The net spin moments per atom of 8 crystals of two elements in this table come from mBEEF calculations in VASP. All geometries come from an earlier relaxation with r2SCAN. Mean atomic mass is fixed by the formula, so it is not a result of these calculations.

\begin{tabular}{lrr}
\hline
crystal & mean atomic mass (u) & net moment per atom (μB) \\
\hline
InFe5 (Cmmm) & 65.7 & 2.2 \\
GaFe5 (Cmmm) & 58.2 & 2.2 \\
FePb2 (I4/mcm) & 156.7 & 0.9 \\
FeSn2 (I4/mcm) & 97.8 & 0.7 \\
VO2 (rutile) & 27.6 & 0.3 \\
GaNi3 (Cu3Au type) & 61.5 & 0.2 \\
Mn3Pb (P4mm) & 93.0 & 0.0 \\
Fe3Pb (P4mm) & 93.7 & 0.0 \\
\hline
\end{tabular}

Between the net spin moment per atom and the mean atomic mass of these crystals no clear connection appears. Averaged over the 5 crystals that contain iron, the net spin moment per atom is 1.2 μB. The remaining crystals average 0.2 μB.